Films with (0001) faces: band gap and ionisation energy

This table lists the band gap and ionisation energy of 16 films with (0001) faces, as calculated with PBE0@PBE in GPAW. Relaxation of the structures had been done with PBEsol in advance.

| crystal | crystal structure | film | band gap (eV) | ionisation energy (eV) |
|---|---|---|---|---|
| CO2(0001) | P3_121 | 4.6 Å | 8.51 | 11.1 |
| Al3GaO6(0001) | – | 9 Å, Ga at the surface | 6.51 | 8.1 |
| SiO2(0001) | P3_221 | 10.9 Å | 6.45 | 10.2 |
| MgGeO3(0001) | R-3 | 9.2 Å | 6.27 | 7.6 |
| Al2O3(0001) | R-3c | 4.3 Å | 5.77 | 7.3 |
| GeO2(0001) | P3_121 | 5.7 Å | 4.65 | 9.9 |
| Y2O3(0001) | R-3c | 10.0 Å | 4.52 | 5.2 |
| Si3N4(0001) | P6_3/m | 5.8 Å | 4.46 | 7.5 |
| GaInO3(0001) | R-3 | 9.4 Å | 4.21 | 8.1 |
| SnO2(0001) | P3_121 | 10.4 Å | 4.07 | 9.1 |
| Al2S3(0001) | R-3c | 5.4 Å | 3.65 | 7.0 |
| In2O3(0001) | R-3c | 4.9 Å | 3.40 | 7.2 |
| In2S3(0001) | R-3c | 5.9 Å | 2.98 | 6.9 |
| Rh2O3(0001) | R-3c | 9.2 Å | 2.39 | 6.4 |
| Ba3GaN3(0001) | P6_3/m | 5.7 Å | 2.35 | 3.8 |
| CaMg2Bi2(0001) | P-3m1 | 15.2 Å | 1.81 | 4.4 |

Band gap and ionisation energy tend to rise together here: a higher ionisation energy mostly comes with a larger band gap. One exception is SnO2(0001): its ionisation energy is higher than that of Al2O3(0001) (9.1 eV against 7.3 eV), yet its band gap is smaller (4.07 eV against 5.77 eV). Band gap averages 5.16 eV among the 11 crystals that contain oxygen and 3.05 eV among the others. The largest band gap in the table belongs to CO2(0001) (8.51 eV), the smallest to CaMg2Bi2(0001) (1.81 eV).